## Table of effective electron mass, volume per atom and band gap for crystals that contain calcium

Values of effective electron mass, volume per atom and band gap are given for 18 crystals that contain calcium. All were calculated with optB88-vdW in CP2K 2026.2.

| crystal | structure | electron mass (mₑ) | volume per atom (Å³) | band gap (eV) |
|---|---|---|---|---|
| Ca2ZnN2 | I4/mmm | 1.218 | 16.2 | 0.7 |
| Ca2CdSnF8 | P4mm | 0.789 | 15.3 | 2.5 |
| CaH2 | Pnma | 0.764 | 11.6 | 3.2 |
| CaSnB2O6 | R-3 | 0.726 | 11.3 | 3.7 |
| SrCa2As2 | P-3m1 | 0.677 | 30.5 | 1.5 |
| Ca2TaBiO6 | I4/m | 0.608 | 14.3 | 2.7 |
| CaCN2 | R-3m | 0.607 | 14.6 | 3.5 |
| CaF2 | fluorite | 0.547 | 13.7 | 7.2 |
| Ca5ZnO6 | P-6m2 | 0.517 | 15.9 | 2.3 |
| Ca2CdSnCl8 | P4mm | 0.463 | 28.0 | 1.8 |
| CsCaF3 | cubic perovskite | 0.448 | 18.8 | 7.1 |
| CaSnO2 | P4mm | 0.409 | 18.3 | 1.5 |
| CaSe | rock salt | 0.394 | 26.0 | 2.0 |
| CaLuScTe2Se2 | P2/m | 0.379 | 29.2 | 0.6 |
| SrCaZnN2 | Cmcm | 0.343 | 17.9 | 0.8 |
| Ca2AsBr | P-6m2 | 0.250 | 33.3 | 1.0 |
| Ca6BiSbN2 | Fm-3m | 0.145 | 23.3 | 0.4 |
| CaPbTe2 | P4/mmm | 0.141 | 34.5 | 1.2 |

Of all entries, Ca2ZnN2 has the largest effective electron mass, 1.218 mₑ, and CaPbTe2 the smallest effective electron mass, 0.141 mₑ. Crystals with a larger effective electron mass tend to have a smaller volume per atom.

Against the trend, SrCa2As2, although its effective electron mass (0.677 mₑ) is larger than that of SrCaZnN2 (0.343 mₑ), has a volume per atom of 30.5 Å³, which is larger than the 17.9 Å³ of SrCaZnN2. Ca2ZnN2 and CaF2 also depart from the tendency. Ca2ZnN2 has the larger effective electron mass (1.218 mₑ vs. 0.547 mₑ) but the larger volume per atom (16.2 Å³ vs. 13.7 Å³).